## Crystals of three elements: refractive index at 193 nm and refractive index at 589 nm

Listed below are 16 crystals of three elements with their refractive index at 193 nm and refractive index at 589 nm. The values were calculated in VASP at the r2SCAN (shifted to the G0W0@HSE06 gap) level.

| crystal | structure | refractive index at 193 nm | refractive index at 589 nm |
|---|---|---|---|
| Pb3Te2Se | I4/mmm | 1.2 | 6.622 |
| Ge3Te2Se | I4/mmm | 1.3 | 3.549 |
| SiGeO4 | I-4 | 1.5 | 1.452 |
| TiGeO4 | I-4 | 1.7 | 1.512 |
| GeCO4 | I-4 | 1.7 | 1.603 |
| SiC2N4 | Pn-3m | 1.8 | 1.517 |
| GeSnO4 | I-4 | 1.9 | 1.547 |
| LaSeO | Cmce | 2.2 | 2.536 |
| InAgSe2 | I-42d | 2.3 | 2.867 |
| YAlO3 | cubic perovskite | 2.4 | 1.940 |
| Ge2PN3 | P2_1 | 2.5 | 3.097 |
| CaAg2S2 | P-3m1 | 2.6 | 2.679 |
| TiSnO3 | P4mm | 2.9 | 2.373 |
| Si2PN3 | P2_1 | 3.0 | 2.588 |
| PbTiO3 | P4mm | 3.1 | 2.381 |
| LaSO | Cmce | 3.3 | 2.226 |

The refractive index at 193 nm and the refractive index at 589 nm appeared unrelated across the table. Splitting the table into the 4 crystals that contain selenium and the rest gave mean refractive indices at 589 nm of 3.893 and 2.076.